The table below lists the density of states near the Fermi level and work function of 11 films that contain gold, as calculated with r2SCAN in the unnamed plane-wave code.

| crystal | crystal structure | film | DOS within 0.2 eV of the Fermi level (states/eV per atom) | work function (eV) |
|---|---|---|---|---|
| AuPdSnPb(11-20) | – | 8 Å, Pb at the surface | 0.6 | 4.1 |
| CuAuGeSn(10-10) | – | 7 Å, Ge at the surface | 0.4 | 4.5 |
| Cu3Au(111) | – | 11 Å, Cu at the surface | 0.4 | 4.9 |
| Au9HgSn2(100) | C2 | 13.1 Å | 0.3 | 4.7 |
| V8Au(101) | I4/mmm | 5.8 Å | 1.5 | 3.9 |
| Th4CuAu(101) | – | 9 Å, Au at the surface | 1.2 | 3.3 |
| Zr4AgAu(110) | P4/mmm | 4.6 Å | 1.3 | 4.0 |
| InAuPdSn(11-20) | – | 8 Å, In at the surface | 0.5 | 4.2 |
| Zr2Au(100) | I4/mmm | 9.9 Å | 0.9 | 3.4 |
| Ag2Au(001) | – | 12 Å, Au at the surface | 0.2 | 5.0 |
| Ti3Au(111) | Cu3Au type | 7.0 Å | 1.3 | 4.4 |

Where the density of states near the Fermi level is higher, the work function is usually smaller. This does not hold for Ti3Au(111) and Zr2Au(100). The density of states near the Fermi level is 1.3 states/eV per atom for Ti3Au(111) and 0.9 states/eV per atom for Zr2Au(100), while the work function is 4.4 eV and 3.4 eV, so the work function of Ti3Au(111) is larger. The work function ranges from 3.3 eV for Th4CuAu(101) to 5.0 eV for Ag2Au(001).